Crystals of three elements: volume per atom and density of states near the Fermi level

We consider here 13 crystals of three elements, whose volume per atom and density of states near the Fermi level were computed with PBE in VASP 6.6.1 and are listed in the table that follows. The column giving the mean atomic mass is derived from the formula, not from the calculations.

```json
[
  {"crystal": "VHI", "structure": "P6_3/mmc", "mean atomic mass (u)": 60, "volume per atom (Å³)": 23.7, "DOS within 0.2 eV of the Fermi level (states/eV per atom)": 1.23},
  {"crystal": "Mn2FeCo", "structure": "P4mm", "mean atomic mass (u)": 56, "volume per atom (Å³)": 11.4, "DOS within 0.2 eV of the Fermi level (states/eV per atom)": 0.95},
  {"crystal": "Hf4CoCu", "structure": "C2/m", "mean atomic mass (u)": 139, "volume per atom (Å³)": 18.3, "DOS within 0.2 eV of the Fermi level (states/eV per atom)": 0.77},
  {"crystal": "TiCuS2", "structure": "P-3m1", "mean atomic mass (u)": 44, "volume per atom (Å³)": 15.4, "DOS within 0.2 eV of the Fermi level (states/eV per atom)": 0.65},
  {"crystal": "CoPO3", "structure": "P4mm", "mean atomic mass (u)": 28, "volume per atom (Å³)": 10.5, "DOS within 0.2 eV of the Fermi level (states/eV per atom)": 0.57},
  {"crystal": "Ti5C2N3", "structure": "R-3m", "mean atomic mass (u)": 31, "volume per atom (Å³)": 9.8, "DOS within 0.2 eV of the Fermi level (states/eV per atom)": 0.34},
  {"crystal": "ZrTa2C3", "structure": "Immm", "mean atomic mass (u)": 82, "volume per atom (Å³)": 11.7, "DOS within 0.2 eV of the Fermi level (states/eV per atom)": 0.29},
  {"crystal": "AgSbSe2", "structure": "P4/mmm", "mean atomic mass (u)": 97, "volume per atom (Å³)": 24.0, "DOS within 0.2 eV of the Fermi level (states/eV per atom)": 0.29},
  {"crystal": "Zr2CN", "structure": "C2/m", "mean atomic mass (u)": 52, "volume per atom (Å³)": 12.6, "DOS within 0.2 eV of the Fermi level (states/eV per atom)": 0.26},
  {"crystal": "CoPdO2", "structure": "R-3m", "mean atomic mass (u)": 49, "volume per atom (Å³)": 10.5, "DOS within 0.2 eV of the Fermi level (states/eV per atom)": 0.20},
  {"crystal": "Al3B5C", "structure": "Amm2", "mean atomic mass (u)": 16, "volume per atom (Å³)": 8.7, "DOS within 0.2 eV of the Fermi level (states/eV per atom)": 0.17},
  {"crystal": "SiGe3Sn6", "structure": "R3m", "mean atomic mass (u)": 96, "volume per atom (Å³)": 31.1, "DOS within 0.2 eV of the Fermi level (states/eV per atom)": 0.15},
  {"crystal": "Ga4AsN3", "structure": "P3m1", "mean atomic mass (u)": 49, "volume per atom (Å³)": 14.3, "DOS within 0.2 eV of the Fermi level (states/eV per atom)": 0.13}
]
```

A larger volume per atom tends to accompany a higher mean atomic mass in this table. Compare TiCuS2 with Mn2FeCo. With 15.4 Å³ against 11.4 Å³, TiCuS2 has a larger volume per atom, yet its mean atomic mass of 44 u is lower than the 56 u of Mn2FeCo. The densities given here are likely to be slightly low, since PBE usually yields volumes a little larger than measured.